**Density, band gap, formation energy and mean nearest-neighbour distance of crystals of space group P4/ncc**

Calculated density, band gap, formation energy and mean nearest-neighbour distance for 6 crystals of space group P4/ncc follow. Method: rev-vdW-DF2, program: VASP 6.6.1.

```
crystal  density (g/cm³)  band gap (eV)  formation energy (eV/atom)  mean nearest-neighbour distance (Å)
WO3                7.080            1.1                       −2.29                                 1.84
MoO3               4.421            0.7                       −2.09                                 1.81
GaInSe2            5.488            0.0                       −0.51                                 2.60
MoS3               3.361            0.8                       −0.47                                 2.18
WS3                4.803            0.8                       −0.41                                 2.22
GaInTe2            6.085            0.0                       −0.29                                 2.86
```

Mean nearest-neighbour distance and formation energy tend to rise together: where mean nearest-neighbour distance is larger, formation energy is usually higher. Compare WO3 and MoO3: mean nearest-neighbour distance is 1.84 Å and 1.81 Å, formation energy is −2.29 eV/atom and −2.09 eV/atom. So WO3 has the larger mean nearest-neighbour distance but the lower formation energy. Formation energy ranges from −2.29 eV/atom for WO3 to −0.29 eV/atom for GaInTe2.